Here we report the lattice parameter c, density and mean nearest-neighbour distance for 9 crystals of space group C222_1 that contain phosphorus, all calculated with MACE-MPA-0 using MACE 0.3.16.

```
crystal  c (Å)  density (g/cm³)  mean nearest-neighbour distance (Å)
In3As2P   6.11            5.092                                2.616
Ga3Sb2P   5.93            5.088                                2.488
GaIn2P3   5.82            4.397                                2.469
Ga2InP3   5.67            4.216                                2.429
Ga3AsP2   5.58            4.404                                2.399
AlGa2P3   5.51            3.442                                2.382
AlGaBP3   5.15            3.181                                2.142
GaPO4     7.16            2.931                                1.594
AlPO4     7.23            2.103                                1.573
```

At 7.23 Å, the lattice parameter c of AlPO4 is the largest in the table. AlGaBP3 sits at the other end with 5.15 Å. Knowing the lattice parameter c of a crystal here tells little about its density.